### Computed density and bulk modulus of crystals of space group Fm-3m

All 8 crystals of space group Fm-3m in the table were run through MACE with MACE-MPA-0 to obtain their density and bulk modulus.

| crystal | density (g/cm³) | bulk modulus (GPa) |
|---|---|---|
| La2CrNiO6 | 6.773 | 190.8 |
| K2TaBiO6 | 6.530 | 120.8 |
| NaNdTa2O6 | 8.019 | 204.1 |
| TiSiPb2O6 | 8.425 | 187.4 |
| Ni7Pd | 9.287 | 206.7 |
| Sr7Ca | 2.539 | 13.4 |
| Fe3W | 11.747 | 212.8 |
| LiRePb2O6 | 9.063 | 79.0 |

Set side by side, bulk modulus and density mostly move in the same direction, a higher bulk modulus going with a higher density. An exception is La2CrNiO6 against LiRePb2O6. Its bulk modulus is higher (190.8 GPa against 79.0 GPa), yet its density is lower (6.773 g/cm³ against 9.063 g/cm³). Fe3W has the highest bulk modulus of the set, 212.8 GPa, while the lowest bulk modulus is that of Sr7Ca, 13.4 GPa.